Below are the calculated lattice parameter a, minimum optical phonon frequency and maximum zone-centre phonon frequency without LO shift of 8 crystals of the NiAs type. All values were obtained with PET-OMat-S in UPET.

```
crystal,a (Å),min. optical phonon at Γ (cm⁻¹),"max. phonon at Γ, no LO shift (cm⁻¹)"
CoS,3.3432,80,333.36
MgS,3.6615,161,400.15
NiSb,3.9568,129,254.86
PbS,4.1609,-64,234.23
RhBi,4.1668,95,179.33
SnSe,4.2070,-61,145.39
SmTe,4.3519,94,140.34
AuPb,4.5644,32,101.88
```

The largest lattice parameter a in the table belongs to AuPb, at 4.5644 Å. The smallest lattice parameter a belongs to CoS, at 3.3432 Å. Across the table, the lattice parameter a generally falls as the maximum zone-centre phonon frequency without LO shift rises. The tendency does not hold for MgS and CoS. Although MgS has the higher maximum zone-centre phonon frequency without LO shift, 400.15 cm⁻¹ compared with 333.36 cm⁻¹, its lattice parameter a of 3.6615 Å is larger than the 3.3432 Å of CoS.

Negative entries in the phonon frequency table denote imaginary frequencies. Where they occur, the structure is not stable in the given form.